For 9 crystals that contain oxygen, the maximum atomic spin moments given below were obtained from WC calculations carried out in SIESTA 5.4.2. The calculations were performed on structures relaxed beforehand with PBEsol. Unlike the other columns, the mean atomic mass is determined by the formula alone and was not calculated.

```
crystal	max. spin moment of an atom (μB)	mean atomic mass (u)
Al2CoO4 (spinel)	2.57	25
TiCo2O4 (spinel)	2.52	33
Ga2CuO4 (spinel)	0.60	38
HfVO4 (P-42_1m)	1.00	49
La2NiSiO6 (P4/mmm)	0.51	46
SrZrFe2O6 (P4/mmm)	2.09	39
ZrCuO3 (R-3)	0.51	41
MgNi3O4 (Pm-3m)	1.29	33
Cr2CuO4 (spinel)	2.53	33
```

A higher mean atomic mass is, for most entries, accompanied by a smaller maximum atomic spin moment. Compared with ZrCuO3, HfVO4 combines a higher mean atomic mass (49 u versus 41 u) with a larger maximum atomic spin moment (1.00 μB versus 0.51 μB), contrary to the tendency stated above.